## Nitrogen-doped crystals: calculated distance to the site's neighbours, substitution energy, change in volume per atom and gap between filled and empty levels

Here we have 11 nitrogen-doped crystals, and for each of them the distance to the site's neighbours, substitution energy, change in volume per atom and gap between filled and empty levels as calculated with PBE. The calculations were run in the unnamed code.

| crystal | crystal structure | defect | mean distance to neighbours (Å) | substitution energy (eV) | change in volume (%) | gap between filled and empty levels (eV) |
|---|---|---|---|---|---|---|
| ZrHfSi2O8 | I-4 | N-doped, cell of 24 atoms | 1.7412 | 4.933 | 0.828 | 1.011 |
| V2Cd2O7 | C2/m | N-doped, cell of 33 atoms | 1.8040 | 4.798 | 0.323 | 0.201 |
| ScInSiGeO7 | P1 | N-doped, cell of 33 atoms | 1.8247 | 4.754 | 0.881 | 1.189 |
| Ag2S | Cmcm | N-doped, cell of 24 atoms | 2.1455 | 3.330 | -3.608 | 0.000 |
| Sc2O3 | C2/m | N-doped, cell of 30 atoms | 2.2540 | 5.436 | 0.702 | 0.665 |
| HfZnFe2O6 | R3 | N-doped, cell of 40 atoms | 2.0338 | 3.701 | -0.241 | 0.432 |
| SiGeO4 | Cmmm | N-doped, cell of 24 atoms | 1.8736 | 4.342 | 0.962 | 0.574 |
| Ba2ZrSnO6 | Fm-3m | N-doped, cell of 40 atoms | 2.1250 | 5.347 | 0.561 | 0.000 |
| Al2S3 | Cc | N-doped, cell of 30 atoms | 1.8020 | 2.500 | -1.383 | 0.343 |
| TaNbO5 | P2_1/m | N-doped, cell of 28 atoms | 1.9514 | 4.687 | 0.372 | 0.992 |
| TiSiC2 | Cm | N-doped, cell of 40 atoms | 1.9434 | -2.307 | -0.507 | 0.000 |

Averaged over the 8 crystals that contain oxygen, the gap between filled and empty levels comes to 0.633 eV. For the remaining crystals the mean is 0.114 eV. As a rule, though not a strict one, the crystals with a larger gap between filled and empty levels are also those with a larger change in volume per atom.

One exception is N-doped HfZnFe2O6 compared with N-doped Ba2ZrSnO6. Although the gap between filled and empty levels of N-doped HfZnFe2O6 is larger, at 0.432 eV against 0.000 eV, its change in volume per atom of -0.241 % is smaller than the 0.561 % of N-doped Ba2ZrSnO6. A second exception concerns N-doped ZrHfSi2O8 and N-doped SiGeO4. N-doped ZrHfSi2O8 has the larger gap between filled and empty levels, 1.011 eV against 0.574 eV, yet its change in volume per atom is smaller than that of N-doped SiGeO4, 0.828 % against 0.962 %. Here the defects are neutral, and the energies refer to exchange of atoms with the pure elements.